Results for crystals of three elements: density of states near the Fermi level, maximum atomic spin moment and degree of spin polarisation near the Fermi level

Here you find 10 crystals of three elements, each with its density of states near the Fermi level, maximum atomic spin moment and degree of spin polarisation near the Fermi level. These numbers come from PBEsol calculations run in VASP 6.6.1. The crystal structures had been relaxed with PBE before these calculations.

| crystal | DOS within 0.2 eV of the Fermi level (states/eV per atom) | max. spin moment of an atom (μB) | degree of spin polarisation (%) |
|---|---|---|---|
| Ba2CuSe3 (P-6) | 0.8 | 0.2 | 17 |
| Ba2CuS3 (P-6) | 0.7 | 0.3 | 34 |
| CeAsS (P4/nmm) | 1.8 | 0.6 | 81 |
| Sc3FeC4 (Immm) | 0.4 | 0.6 | 7 |
| CrAl8W (C2/m) | 0.4 | 0.9 | 7 |
| TaVSe5 (Pm) | 0.7 | 1.0 | 38 |
| BaVSe3 (P6_3/mmc) | 0.8 | 1.0 | 70 |
| Al2Co2Cu (R-3m) | 1.1 | 1.1 | 53 |
| Co3RuN (C2) | 1.3 | 1.5 | 52 |
| Fe4Co3Pd (Cmmm) | 1.0 | 2.8 | 71 |

Crystals with a higher density of states near the Fermi level mostly have a higher degree of spin polarisation near the Fermi level as well. Ba2CuSe3 and TaVSe5 go against this tendency. With a density of states near the Fermi level of 0.8 states/eV per atom, Ba2CuSe3 is above TaVSe5 (0.7 states/eV per atom), while the degree of spin polarisation near the Fermi level of Ba2CuSe3, 17 %, is lower than that of TaVSe5, 38 %. Compare Co3RuN with BaVSe3 as well: with 1.3 states/eV per atom against 0.8 states/eV per atom, Co3RuN has the higher density of states near the Fermi level, but with 52 % against 70 %, its degree of spin polarisation near the Fermi level is lower.